## Computed volume per atom, formation energy and density for crystals that contain titanium

We calculate the volume per atom, formation energy and density of 8 crystals that contain titanium with vdW-DF, using SIESTA 5.4.2, and collect the values in the table below. The mean atomic mass in the table follows from the formula and is not a calculated result.

| crystal | volume per atom (Å³) | mean atomic mass (u) | formation energy (eV/atom) | density (g/cm³) |
|---|---|---|---|---|
| TiWO5 (I4mm) | 18.0 | 45 | −2.5831 | 4.111 |
| Ti2NiCu3W2 (I4mm) | 14.5 | 89 | 0.0831 | 10.168 |
| Ti2CoCu3W2 (I4mm) | 14.5 | 89 | 0.0727 | 10.217 |
| Ti2BiSbO6 (Cm) | 14.3 | 52 | −2.2445 | 6.064 |
| Ca2ZrTiO6 (Fm-3m) | 13.2 | 32 | −3.4080 | 3.960 |
| Hf4TiN5 (I4/mmm) | 11.7 | 83 | −1.9079 | 11.762 |
| Ti2NbWO8 (Pm) | 11.5 | 42 | −2.8060 | 5.997 |
| Ti4C3O (Cmmm) | 10.5 | 30 | −1.4884 | 4.835 |

In general, the density rises with the formation energy, although not in every case. Counter to this tendency, the density of Ti2NiCu3W2 (10.168 g/cm³) is lower than that of Hf4TiN5 (11.762 g/cm³), even though the formation energy of Ti2NiCu3W2 is higher (0.0831 eV/atom vs −1.9079 eV/atom). Ti2NiCu3W2 has the highest formation energy in the table, at 0.0831 eV/atom, and Ca2ZrTiO6 the lowest, at −3.4080 eV/atom.